For 12 crystals that contain vanadium, the table gives the volume per atom, transverse speed of sound and Poisson's ratio as calculated with MACE-MPA-0 in MACE 0.3.16. Not all of the crystals considered here are known to be obtainable, since calculations of this kind cannot decide the question, and some exist only on paper.

```
crystal            volume per atom (Å³)  transverse speed of sound (km/s)  Poisson's ratio
VW2Si6 (C2/m)                      13.3                               4.6           0.2308
Ta2NbVC4 (P4/mmm)                  10.8                               4.4           0.2528
TiVCrN3 (P3m1)                      8.8                               4.2           0.3065
V2HgS4 (spinel)                    20.2                               2.3           0.3310
V3Co2NiSi3 (P3m1)                  13.7                               3.1           0.3337
ZrVS4 (Pc)                         18.2                               2.7           0.3447
VCuS2 (P-3m1)                      14.5                               2.3           0.3465
V2FeW (Heusler)                    13.4                               2.8           0.3555
Ti5V3Cr16 (P-43m)                  13.2                               3.0           0.3581
TaNb4VN6 (P-6)                     11.2                               3.1           0.3587
V12Ga3Si (Fm-3)                    13.4                               2.4           0.3593
VIrRuGe (P4mm)                     13.8                               2.3           0.3658
```

- No crystal here exceeds V2HgS4 in volume per atom, and none falls below TiVCrN3.
- On the whole, a larger volume per atom goes with a lower transverse speed of sound.
- Compare VW2Si6 and TiVCrN3: the first has the larger volume per atom, 13.3 Å³ against 8.8 Å³, but its transverse speed of sound is higher, 4.6 km/s against 4.2 km/s.
- The tendency also fails for ZrVS4 and VIrRuGe. Of the two, ZrVS4 has the larger volume per atom, at 18.2 Å³ against 13.8 Å³, while its transverse speed of sound (2.7 km/s) is higher than that of VIrRuGe (2.3 km/s).
- Among the crystals, 3 contain sulfur. Their volumes per atom average 17.6 Å³, those of the others 12.4 Å³.
- VW2Si6 and V12Ga3Si have nearly the same volume per atom, 13.3 Å³ and 13.4 Å³, but clearly different transverse speed of sound: 4.6 km/s against 2.4 km/s.